## Sheets that contain selenium: ionisation energy, band gap and electron affinity

Listed below are 7 sheets that contain selenium. Their ionisation energy, band gap and electron affinity were calculated in VASP 6.6.1 with r2SCAN+rVV10. Geometries come from a relaxation with rVV10.

| crystal | form | ionisation energy (eV) | band gap (eV) | electron affinity (eV) |
|---|---|---|---|---|
| GeSnSb4Se8 | 2 layers | 5.337 | 0.4 | 4.94 |
| PtGeSe2S2 | 2 layers | 6.002 | 1.1 | 4.94 |
| PbAs2Te2Se2 | 2 layers | 5.116 | 0.6 | 4.53 |
| GaAsP2Se6 | 2 layers | 5.246 | 0.9 | 4.38 |
| WSe2 | 5 layers | 5.103 | 1.2 | 3.93 |
| HfIn2Se3 | single layer | 4.384 | 0.7 | 3.69 |
| GeSe | 2 layers | 4.905 | 1.3 | 3.62 |

Of all entries, PtGeSe2S2 has the highest ionisation energy and HfIn2Se3 the lowest ionisation energy, with 6.002 eV and 4.384 eV. Ionisation energy and electron affinity tend to rise together in this table. Against the trend, GaAsP2Se6 has a higher ionisation energy than PbAs2Te2Se2, 5.246 eV against 5.116 eV, while its electron affinity of 4.38 eV is smaller than the 4.53 eV of PbAs2Te2Se2. Crystals that contain germanium (3 of them) average 5.415 eV in ionisation energy, against 4.962 eV for the others.